## Table of crystals that contain nickel with net spin moment per atom and degree of spin polarisation near the Fermi level

Here we collect net spin moment per atom and degree of spin polarisation near the Fermi level of 19 crystals that contain nickel, each value calculated with PBEsol using SIESTA. We take structures that were relaxed beforehand with r2SCAN, not with the method of these calculations.

```
crystal             net moment per atom (μB)  degree of spin polarisation (%)
NiCu9 (P-6m2)                          0.016                                7
NiAg9 (P-6m2)                          0.032                               20
Ga2NiO4 (I4/mmm)                       0.080                                2
Sr3Ni2O5 (Immm)                        0.084                               61
In2NiO4 (I4/mmm)                       0.089                               34
Sc2NiO4 (I4/mmm)                       0.092                               36
Al3CoNiPt (Amm2)                       0.113                               18
Y2NiO4 (I4/mmm)                        0.122                               24
ScNiO3 (R-3c)                          0.126                               23
La2NiO4 (I4/mmm)                       0.127                               16
V2CoNi2Si4 (P3m1)                      0.156                               55
NaNiO2 (C2/m)                          0.248                               91
Co3Ni3PtW (P-4m2)                      0.430                               50
Ni4PdPt2 (R3m)                         0.537                               72
Fe2NiPt5 (I4/mmm)                      1.140                               50
FeNi3 (Cu3Au type)                     1.200                               57
Fe2CoNi3Pt2 (Pmmm)                     1.316                               46
Fe3Ni3Pt2 (P-4m2)                      1.431                               63
Fe9Ni (P-6m2)                          2.411                               69
```

Fe9Ni has the largest net spin moment per atom in the table, at 2.411 μB, and NiCu9 the smallest, at 0.016 μB. We see a general tendency for a larger net spin moment per atom to go with a higher degree of spin polarisation near the Fermi level. Compare La2NiO4 with Sr3Ni2O5: the net spin moment per atom of La2NiO4 is larger (0.127 μB against 0.084 μB), and still its degree of spin polarisation near the Fermi level is lower, at 16 % against 61 %. Averaged over the 5 crystals that contain iron, the net spin moment per atom is 1.500 μB, against 0.161 μB for the rest.